Computed surface energy, band gap and ionisation energy for films with (100) faces

For 8 films with (100) faces, the surface energy, band gap and ionisation energy given here were obtained from LDA calculations carried out with the unnamed plane-wave code.

```
crystal           crystal structure    film  surface energy (J/m²)  band gap (eV)  ionisation energy (eV)
Cs2TiIBrCl4(100)               I4mm   7.4 Å                   0.15           1.52                   6.455
Sc2SeS2(100)                  I-4m2   3.8 Å                   0.65           1.43                   6.089
TiO2(100)                      C2/m  17.3 Å                   1.00           2.82                   7.804
BaBiClO2(100)                  Cmcm  11.6 Å                   1.02           1.81                   6.236
Sr2ZrTiO6(100)                 I4/m  11.1 Å                   1.29           3.06                   6.484
HfO2(100)                  P4_2/nmc   7.1 Å                   1.38           3.65                   6.065
Sr2HfSnO6(100)                 I4/m   8.5 Å                   1.47           2.59                   6.299
SiO2(100)                    rutile   8.4 Å                   1.64           4.81                   8.912
```

In general, a higher surface energy goes along with a larger band gap in this set. Sr2HfSnO6(100) and Sr2ZrTiO6(100) go against this: Sr2HfSnO6(100) has the higher surface energy of the two (1.47 J/m² against 1.29 J/m²), yet its band gap is smaller (2.59 eV against 3.06 eV).